## Data set: mean nearest-neighbour distance and formation energy of crystals of space group Pm-3m

The data set covers 14 crystals of space group Pm-3m. For each of them the mean nearest-neighbour distance and formation energy were calculated in VASP with r2SCAN-L, and the results are listed in the table.

```
crystal   mean nearest-neighbour distance (Å)  formation energy (eV/atom)
Mg3CuO4                                  2.10                     -2.3506
MgCu3O4                                  2.10                     -1.1885
NbV3C4                                   2.13                     -0.5292
TaV3C4                                   2.13                     -0.5538
HfV3C4                                   2.15                     -0.5634
ZrV3C4                                   2.16                     -0.5010
Ti3TaC4                                  2.19                     -0.9810
TaNb3C4                                  2.24                     -0.6626
Hf3TaC4                                  2.30                     -1.0354
Zr3TaC4                                  2.32                     -0.9498
Al4TeS3                                  2.69                     -0.3756
Cd8Cu3Pt                                 2.73                      0.0054
Cd8CuPt3                                 2.75                     -0.1847
Al4Te3S                                  2.85                     -0.2312
```

The mean nearest-neighbour distance follows no single direction through the series Ti3TaC4 2.19 Å, Zr3TaC4 2.32 Å, Hf3TaC4 2.30 Å, in which only one element changes, going down its group. The formation energies and mean nearest-neighbour distances in the table broadly rise together, so that a crystal with a higher formation energy usually also has a larger mean nearest-neighbour distance. One departure from this trend is NbV3C4: its formation energy of -0.5292 eV/atom is higher than that of Hf3TaC4 (-1.0354 eV/atom), yet its mean nearest-neighbour distance, 2.13 Å, is smaller than the 2.30 Å of Hf3TaC4. The crystals ZrV3C4 and Zr3TaC4 likewise depart from the tendency. Although ZrV3C4 has the higher formation energy of the two, -0.5010 eV/atom against -0.9498 eV/atom for Zr3TaC4, it shows the smaller mean nearest-neighbour distance, 2.16 Å against 2.32 Å.